**Crystals that contain platinum: formation energy and density**

We ran PBE calculations in Quantum ESPRESSO on 8 crystals that contain platinum, and the table shows the resulting formation energy and density.

```
crystal	structure	formation energy (eV/atom)	density (g/cm³)
Sr2Pt3O8	R-3m	-1.337	7.73
SrCaPt6O8	Pm-3	-1.044	11.61
MgPt2	cubic Laves	-0.542	13.06
Pt2SiGe	Pmma	-0.469	13.08
Pt3Ge2	Cmcm	-0.421	14.63
NiPtGe2	Pmc2_1	-0.385	10.86
Pt2Ge	P6_3/mmc	-0.220	16.09
AuPt	WC type	0.048	19.49
```

As a rule of thumb for this table, a higher density goes along with a higher formation energy, though not in every case. The tendency does not hold for MgPt2 and NiPtGe2. Although the density of MgPt2 is higher (13.06 g/cm³ against 10.86 g/cm³), its formation energy is lower than that of NiPtGe2 (-0.542 eV/atom against -0.385 eV/atom). AuPt shows the highest formation energy in this set, 0.048 eV/atom, and Sr2Pt3O8 the lowest, -1.337 eV/atom.